Volume per atom and bulk modulus for a set of crystals of three elements

Below are 13 crystals of three elements with their volume per atom and bulk modulus, all calculated with HSE06 using the unnamed code.

| crystal | structure | volume per atom (Å³) | bulk modulus (GPa) |
|---|---|---|---|
| Ti4C3N | Pm-3m | 9.783 | 288 |
| Sc2AlN3 | I4/mmm | 10.419 | 223 |
| Si3Sn3N8 | Imm2 | 10.578 | 245 |
| Ge3Sn3N8 | Imm2 | 11.444 | 218 |
| SrTiO3 | R3m | 11.865 | 147 |
| CeSnO4 | R-3m | 11.982 | 216 |
| TaAgO3 | cubic perovskite | 12.394 | 227 |
| KTaO3 | cubic perovskite | 12.668 | 212 |
| Al4SbAs3 | Pm-3m | 19.485 | 85 |
| Lu4SeS3 | Pm-3m | 20.146 | 103 |
| Al2SbAs | P4/mmm | 20.791 | 77 |
| Lu4Se3S | Pm-3m | 21.531 | 95 |
| Al4Sb3As | Pm-3m | 22.048 | 73 |

Crystals with a higher bulk modulus mostly have a smaller volume per atom. An exception: TaAgO3 has a higher bulk modulus than Ge3Sn3N8 (227 GPa against 218 GPa), and still its volume per atom of 12.394 Å³ is larger than that of Ge3Sn3N8, 11.444 Å³. At 22.048 Å³, the volume per atom of Al4Sb3As is the largest. At 9.783 Å³, that of Ti4C3N is the smallest.